**Computed elastic constant C33 and maximum zone-centre phonon frequency without LO shift of crystals of space group R-3m**

This table collects calculated elastic constant C33 and maximum zone-centre phonon frequency without LO shift for 17 crystals of space group R-3m. The method throughout is PBEsol, and the program is Quantum ESPRESSO 7.5.

```
crystal    C33 (GPa)  max. phonon at Γ, no LO shift (cm⁻¹)
Ba2SbCl         22.2                                   123
Ba2PCl          38.6                                   223
NaInS2          75.6                                   284
Pb2HN           80.3                                   424
MgPb3S4         99.3                                   277
Ca2NCl         112.9                                   432
KTlO2          127.0                                   417
SrSi2          135.3                                   403
MgBeSe2        164.8                                   423
ZrGeO4         205.1                                   565
ScAuS2         268.1                                   419
AuIrSe2        285.9                                   280
B6Sb           308.2                                   978
HfZnN2         326.7                                   628
Sc2AlInN4      423.5                                   674
ScAl2GaN4      549.0                                   758
Al4InN5        584.0                                   787
```

Broadly, the maximum zone-centre phonon frequency without LO shift follows the elastic constant C33: a higher elastic constant C33 mostly goes with a higher maximum zone-centre phonon frequency without LO shift. AuIrSe2 and Pb2HN show an exception. The elastic constant C33 is higher for AuIrSe2 (285.9 GPa, against 80.3 GPa for Pb2HN), yet the maximum zone-centre phonon frequency without LO shift of AuIrSe2 is lower: 280 cm⁻¹ against 424 cm⁻¹.

Among these crystals the maximum zone-centre phonon frequency without LO shift is highest for B6Sb and lowest for Ba2SbCl, with values of 978 cm⁻¹ and 123 cm⁻¹. Averaged over the 3 crystals that contain aluminium, the maximum zone-centre phonon frequency without LO shift is 740 cm⁻¹, compared with 420 cm⁻¹ for the rest.